Table of Fermi velocity and density of states near the Fermi level for crystals that contain niobium

FLEUR MaX-R8.1 was used with PBE to calculate the Fermi velocity and density of states near the Fermi level of the 9 crystals that contain niobium tabulated below. The crystal structures had been relaxed beforehand with r2SCAN, not with the method used for these calculations. Unlike the other columns, the mean atomic mass comes straight from the composition and involves no calculation of the crystal.

| crystal | structure | mean atomic mass (u) | mean Fermi velocity (×10⁵ m/s) | DOS within 0.2 eV of the Fermi level (states/eV per atom) |
|---|---|---|---|---|
| HfNbRe2 | C2/m | 160.95 | 6.0 | 0.54 |
| NbRe2Mo | C2/m | 140.32 | 6.2 | 0.75 |
| NbW2Mo | P2/m | 139.13 | 7.6 | 0.42 |
| NbW2Mo | Pm | 139.13 | 7.5 | 0.43 |
| NbRh | Pmma | 97.91 | 4.0 | 1.03 |
| NbGa2 | P6/mmm | 77.45 | 4.5 | 0.53 |
| TaNbCN | Pmm2 | 74.97 | 3.6 | 0.54 |
| NbVSiN | R3m | 46.48 | 3.0 | 0.95 |
| NbC2 | P6/mmm | 38.98 | 8.1 | 0.46 |

Of the crystals listed, NbW2Mo (P2/m) has the lowest density of states near the Fermi level (0.42 states/eV per atom) and NbRh the highest (1.03 states/eV per atom). As a rule, though not without exception, a higher density of states near the Fermi level is accompanied by a lower Fermi velocity in this set. NbRe2Mo and NbGa2 go against this tendency. The density of states near the Fermi level of NbRe2Mo is higher (0.75 states/eV per atom compared with 0.53 states/eV per atom), but its Fermi velocity, at 6.2 ×10⁵ m/s, is higher than the 4.5 ×10⁵ m/s of NbGa2.